Crystals of the CsCl type: elastic constant C11 and transverse speed of sound

Listed here are 8 crystals of the CsCl type together with their elastic constant C11 and transverse speed of sound. The values were computed with r2SCAN+rVV10 in VASP.

```
crystal  C11 (GPa)  transverse speed of sound (km/s)
TiRu           473                             3.779
AlCo           338                             4.622
FeCo           308                             3.702
MnRh           284                             3.109
ZrCu           151                             1.936
MgAu           117                             1.813
MgAg            94                             2.339
CsAu            25                             1.117
```

The highest elastic constant C11 in the table is that of TiRu, at 473 GPa, and the lowest is that of CsAu, at 25 GPa. As a tendency, the crystals whose elastic constant C11 is higher also show a higher transverse speed of sound. TiRu and AlCo do not follow the tendency. The elastic constant C11 is 473 GPa for TiRu and 338 GPa for AlCo, so higher for TiRu, while the transverse speed of sound of TiRu (3.779 km/s) is lower than that of AlCo (4.622 km/s).